A look at surface energy, work function and density of states near the Fermi level across films with (11-20) faces that contain silicon

Below you'll find the surface energy, work function and density of states near the Fermi level of 15 films with (11-20) faces that contain silicon. Everything was calculated in VASP at the r2SCAN level.

```
crystal	crystal structure	film	surface energy (J/m²)	work function (eV)	DOS within 0.2 eV of the Fermi level (states/eV per atom)
SiGe2C(11-20)	P3m1	5.3 Å	1.02	5.2	0.6
Si3Ge2C(11-20)	P3m1	5.5 Å	0.91	5.0	0.3
Si3C(11-20)	P3m1	8.5 Å	0.87	4.9	0.1
Si3Ge3Sn2C2(11-20)	R3m	5.6 Å	0.67	4.9	0.4
Si5C3(11-20)	P3m1	4.8 Å	1.60	4.7	0.1
WSiC2(11-20)	R3m	4.6 Å	2.06	4.6	0.4
MoSiC2(11-20)	P3m1	6.2 Å	1.99	4.6	0.3
TiTaSi2(11-20)	R-3m	7.1 Å	1.93	4.6	0.7
TaSiC2(11-20)	R3m	8.0 Å	1.97	4.2	0.2
NbSi2(11-20)	P6_422	8.7 Å	2.09	4.2	0.3
TaAlSiC(11-20)	R3m	6.1 Å	1.88	4.1	0.4
NbSiC2(11-20)	R3m	9.6 Å	1.78	3.9	0.3
Zr2TaSiC4(11-20)	P3m1	5.1 Å	1.71	3.5	0.3
CaSiGe(11-20)	R3m	11.7 Å	1.02	3.1	0.2
BaSi2(11-20)	CdI2 type	10.1 Å	0.48	3.0	0.3
```

The range of work function runs from 3.0 eV for BaSi2(11-20) up to 5.2 eV for SiGe2C(11-20). If you try to line up work function against density of states near the Fermi level here, no pattern really shows up. If you split off the 11 crystals that contain carbon, their average work function is 4.5 eV, compared with 3.7 eV for the others.